Crystals of space group Cm: mean nearest-neighbour distance, formation energy and minimum optical phonon frequency

The following mean nearest-neighbour distance, formation energy and minimum optical phonon frequency of 14 crystals of space group Cm come from calculations I ran in SevenNet with SevenNet-0+D3(BJ). The mean atomic mass is not a calculated result but follows directly from the formula.

\begin{tabular}{lrrrr}
\hline
crystal & mean atomic mass (u) & mean nearest-neighbour distance (Å) & formation energy (eV/atom) & min. optical phonon at Γ (cm⁻¹) \\
\hline
Ga2SiGeO7 & 32.01 & 1.73 & -2.099 & -32 \\
In2SiGeO7 & 40.21 & 1.77 & -2.036 & 95 \\
Sc2TiSiO7 & 25.26 & 1.78 & -3.308 & 126 \\
TaNbAl2O8 & 37.98 & 1.87 & -2.901 & 96 \\
MgZrTa2O8 & 50.45 & 1.96 & -2.925 & 77 \\
Zn3CdO4 & 46.57 & 2.01 & -1.353 & 63 \\
Hf3Se2S4 & 91.29 & 2.56 & -1.588 & 57 \\
AlIn6As6P & 85.46 & 2.56 & -0.208 & 39 \\
In6Se5S & 92.99 & 2.63 & -0.515 & 23 \\
Sn3Se4S2 & 81.79 & 2.66 & -0.451 & 40 \\
Sc2Sb2Te3Se3 & 95.31 & 2.78 & -0.806 & 42 \\
BiSb3Te3S3 & 105.32 & 2.82 & -0.260 & 23 \\
In2Sb2Te3Se3 & 109.29 & 2.84 & -0.308 & 20 \\
Bi3SbTe4Se2 & 141.70 & 2.99 & -0.279 & 29 \\
\hline
\end{tabular}

On the whole, the mean nearest-neighbour distance rises with the formation energy, though not for every pair. AlIn6As6P and Sc2Sb2Te3Se3 go against this: AlIn6As6P has the higher formation energy of the two (-0.208 eV/atom against -0.806 eV/atom), yet its mean nearest-neighbour distance is smaller (2.56 Å against 2.78 Å). There is a further exception in my results. For In2SiGeO7 I obtain a formation energy of -2.036 eV/atom and a mean nearest-neighbour distance of 1.77 Å, whereas for MgZrTa2O8 the values are -2.925 eV/atom and 1.96 Å. So In2SiGeO7 has the higher formation energy, yet its mean nearest-neighbour distance is smaller than that of MgZrTa2O8. The formation energy ranges from -3.308 eV/atom for Sc2TiSiO7 to -0.208 eV/atom for AlIn6As6P. Taking only the 6 crystals that contain oxygen, the mean formation energy is -2.437 eV/atom, compared with -0.552 eV/atom for all other entries. A negative frequency in the table below is an imaginary one, and it shows that the structure is not stable in this arrangement.